Here are the surface energy and minimum direct gap of 7 films that contain bromine. None of these values is taken from experiment: each comes from my own PBEsol calculation in FLEUR.

| crystal | crystal structure | film | surface energy (J/m²) | minimum direct gap (eV) |
|---|---|---|---|---|
| Ag2BrCl(11-20) | R-3m | 7.9 Å | 0.34 | 1.0 |
| SrCaPBr(110) | P4/mmm | 12.3 Å | 0.34 | 0.4 |
| NaBr(110) | rock salt | 16.7 Å | 0.29 | 3.7 |
| LiAg2Br3(100) | Cmmm | 8.4 Å | 0.18 | 1.8 |
| Na2BrCl(110) | P4/mmm | 14.4 Å | 0.14 | 4.6 |
| InBr(010) | Cmcm | 12.1 Å | 0.12 | 1.4 |
| CsBr(001) | rock salt | 10.8 Å | 0.09 | 4.3 |

Crystals with a higher surface energy mostly have a smaller minimum direct gap. The tendency does not hold for NaBr(110) and InBr(010): although the surface energy of NaBr(110) (0.29 J/m²) is higher than that of InBr(010) (0.12 J/m²), the minimum direct gap of NaBr(110) (3.7 eV) is larger than that of InBr(010) (1.4 eV). The minimum direct gap ranges from 0.4 eV for SrCaPBr(110) up to 4.6 eV for Na2BrCl(110).